## Elastic constant C13, shear modulus and longitudinal speed of sound of crystals that contain lithium

Calculations with PBEsol, run in GPAW, provide the elastic constant C13, shear modulus and longitudinal speed of sound of the 12 crystals that contain lithium in the table below.

```
crystal	C13 (GPa)	shear modulus (GPa)	longitudinal speed of sound (km/s)
Li2ZnSiS4 (I-4)	42.25	20.62	5.5
NaLiCu2Se2 (P4mm)	26.70	18.80	3.5
LiNbS3 (R-3)	24.16	24.17	4.7
NaLiS (P6_3/mmc)	20.40	22.85	5.7
LiInSe2 (P3m1)	17.57	11.31	3.2
NaLiSe (P4/nmm)	17.26	18.87	4.4
LiAuI2 (R3m)	16.71	5.75	2.3
SrLi4Se2I2 (P4/mmm)	15.87	10.58	3.3
Li3Ag (P6_3/mmc)	14.82	13.91	3.8
NaLi5P2 (P3m1)	14.37	27.23	6.9
KLiHgTe2 (I-4m2)	12.06	8.04	2.4
NaLi5Sb2 (P3m1)	6.86	20.86	4.3
```

The shear modulus ranges from 5.75 GPa for LiAuI2 to 27.23 GPa for NaLi5P2. As a rule, the longitudinal speed of sound is higher where the shear modulus is higher. Compare NaLiCu2Se2 with Li3Ag: the shear modulus is 18.80 GPa for NaLiCu2Se2 and 13.91 GPa for Li3Ag, while the longitudinal speed of sound is 3.5 km/s and 3.8 km/s. So the crystal with the higher shear modulus here has the lower longitudinal speed of sound. Crystals that contain sodium, 5 in this table, reach a mean shear modulus of 21.72 GPa, while the others average 13.48 GPa.